Each row is one of 11 oxygen vacancies, with its calculated maximum shift of a host atom, defect formation energy and outward shift of the neighbours. The method was MACE-MPA-0+D3(BJ), and the program was MACE.

| crystal | crystal structure | defect | max. shift of a host atom (Å) | defect formation energy (eV) | mean outward shift of neighbours (Å) |
|---|---|---|---|---|---|
| MgZnO2 | R-3m | O vacancy (next to 6 Mg), cell of 31 atoms | 0.027 | 7.39 | 0.010 |
| ThSeO | P4/nmm | O vacancy, cell of 23 atoms | 0.064 | 6.66 | 0.064 |
| YTaO4 | P2/c | O vacancy (3-fold site), cell of 23 atoms | 0.108 | 6.50 | 0.077 |
| Sc2TaNbO8 | P2 | O vacancy (site 3 of 4), cell of 23 atoms | 0.162 | 6.54 | 0.128 |
| Ba2ScTaO6 | P4/mmm | O vacancy (next to 2 Sc), cell of 29 atoms | 0.204 | 5.59 | 0.126 |
| ZrTi2Pb3O9 | Pmm2 | O vacancy (site 5 of 6), cell of 29 atoms | 0.242 | 5.26 | 0.026 |
| Ge2SnO6 | C2 | O vacancy (site 3 of 3), cell of 35 atoms | 0.297 | 3.68 | -0.233 |
| MgZn5O6 | P3m1 | O vacancy (site 6 of 6), cell of 35 atoms | 0.325 | 5.99 | -0.121 |
| ZrGeSn2O8 | I-4 | O vacancy (next to 2 Sn and 1 Zr), cell of 23 atoms | 0.457 | 3.55 | -0.028 |
| NaClO4 | Cmcm | O vacancy (site 2 of 2), cell of 35 atoms | 0.498 | 0.58 | -0.266 |
| ZnIn4CdO8 | F-43m | O vacancy (next to 1 Cd and 3 In), cell of 27 atoms | 0.554 | 4.36 | -0.150 |

Where the maximum shift of a host atom is larger, the defect formation energy is mostly lower. Exceptions exist. Take the O vacancy in MgZn5O6: its maximum shift of a host atom, 0.325 Å, is larger than that of the O vacancy in ZrTi2Pb3O9, 0.242 Å. Yet its defect formation energy, 5.99 eV, is higher than that of the O vacancy in ZrTi2Pb3O9, 5.26 eV. The O vacancy in ZnIn4CdO8 and the O vacancy in ZrGeSn2O8 are another exception. The O vacancy in ZnIn4CdO8 has the larger maximum shift of a host atom, 0.554 Å against 0.457 Å. Yet its defect formation energy is higher, 4.36 eV against 3.55 eV. The largest maximum shift of a host atom belongs to the O vacancy in ZnIn4CdO8 (0.554 Å), and the smallest maximum shift of a host atom to the O vacancy in MgZnO2 (0.027 Å).

The energies are for neutral defects, with atoms exchanged with the pure elements.